### Crystals of the CsCl type, lattice parameter a, Debye temperature and elastic constant C44

Calculated with PBE in GPAW, the lattice parameter a, Debye temperature and elastic constant C44 of 12 crystals of the CsCl type are listed here.

```
crystal  a (Å)  elastic Debye temperature (K)  C44 (GPa)
HfRu     3.247                          346.4      80.38
NiB      2.517                          495.6      76.85
ScPt     3.304                          253.9      52.77
InPd     3.301                          212.3      44.54
LuAu     3.536                          197.9      43.09
YHg      3.730                          193.7      36.63
LaZn     3.761                          224.3      35.22
CaHg     3.806                          182.3      26.46
SrHg     4.028                          149.0      17.72
PtGe     3.189                          108.5       6.32
TlI      4.278                           95.5       4.58
InI      4.228                          107.1       4.40
```

Where the elastic constant C44 is higher, the Debye temperature is mostly higher too. The tendency fails for LuAu and LaZn: elastic constant C44 43.09 GPa against 35.22 GPa, Debye temperature 197.9 K against 224.3 K. The crystal with the higher elastic constant C44, LuAu, has the lower Debye temperature.